### Crystals of two elements: degree of spin polarisation near the Fermi level and Fermi velocity

For 15 crystals of two elements we computed the degree of spin polarisation near the Fermi level and Fermi velocity with r2SCAN in VASP, and the results are collected in the table. Before these calculations, the structures had already been relaxed with PBEsol.

| crystal | structure | degree of spin polarisation (%) | mean Fermi velocity (×10⁵ m/s) |
|---|---|---|---|
| AgRu | Cmmm | 4 | 6.27 |
| Co3Ni | P-6m2 | 67 | 3.76 |
| CoCu | CsCl type | 65 | 3.52 |
| MnFe | CsCl type | 42 | 4.02 |
| RuRe | CsCl type | 14 | 5.03 |
| CoCu3 | Pmmm | 44 | 4.76 |
| Co2Cu | CdI2 type | 50 | 5.02 |
| GdCu | CsCl type | 15 | 4.92 |
| CoRu | CsCl type | 14 | 4.12 |
| GdZn | CsCl type | 15 | 4.65 |
| MnSi | NiAs type | 22 | 4.02 |
| GaFe3 | Fm-3m | 63 | 3.01 |
| CoCu2 | CdI2 type | 50 | 5.28 |
| CoNi3 | Cmmm | 74 | 3.12 |
| CoRh | R-3m | 62 | 4.24 |

The Fermi velocity spans the range from 3.01 ×10⁵ m/s for GaFe3 to 6.27 ×10⁵ m/s for AgRu. The Fermi velocity and the degree of spin polarisation near the Fermi level broadly run against each other here. Where the Fermi velocity is higher, the degree of spin polarisation near the Fermi level is mostly lower. The tendency does not hold for CoCu2 and CoRu. The Fermi velocity of CoCu2 is higher, 5.28 ×10⁵ m/s compared with 4.12 ×10⁵ m/s, but its degree of spin polarisation near the Fermi level, 50 %, is higher than that of CoRu, 14 %. We see the same kind of deviation for Co2Cu relative to MnSi. Its Fermi velocity is higher (5.02 ×10⁵ m/s, compared with 4.02 ×10⁵ m/s for MnSi), and still its degree of spin polarisation near the Fermi level is higher, at 50 % as opposed to 22 %. For the 3 crystals that contain ruthenium, the Fermi velocity averages 5.14 ×10⁵ m/s, compared with 4.19 ×10⁵ m/s for all the others.